### Crystals of the CsCl type: calculated lattice parameter a, minimum direct gap and electronic permittivity

We compute the lattice parameter a, minimum direct gap and electronic permittivity of 11 crystals of the CsCl type with PBEsol, using Quantum ESPRESSO, and collect the results in the table below. We obtain the mean atomic mass from the chemical formula, not from the calculations.

```
crystal  a (Å)  minimum direct gap (eV)  mean atomic mass (u)  electronic relative permittivity
TlCl      3.76                     1.79                 119.9                              5.89
LiI       3.81                     2.15                  66.9                              4.49
AgCl      3.33                     2.26                  71.7                              6.31
CsH       3.72                     2.54                  67.0                              3.95
NaI       3.99                     2.66                  74.9                              3.85
NaBr      3.67                     3.52                  51.4                              3.24
KI        4.21                     3.71                  83.0                              3.41
LiBr      3.46                     3.73                  43.4                              3.76
RbBr      4.06                     4.23                  82.7                              3.00
LiCl      3.23                     5.00                  21.2                              3.21
CsCl      4.06                     5.23                  84.2                              2.98
```

- A higher mean atomic mass mostly goes with a larger lattice parameter a in this set.
- The trend does not hold for TlCl and RbBr. Although the mean atomic mass of TlCl is higher (119.9 u against 82.7 u), its lattice parameter a is smaller (3.76 Å against 4.06 Å).
- Another exception involves LiI and AgCl. Here AgCl shows the higher mean atomic mass, 71.7 u against 66.9 u, and nevertheless a smaller lattice parameter a, 3.33 Å against 3.81 Å for LiI.
- The lattice parameter a ranges from 3.23 Å for LiCl to 4.21 Å for KI.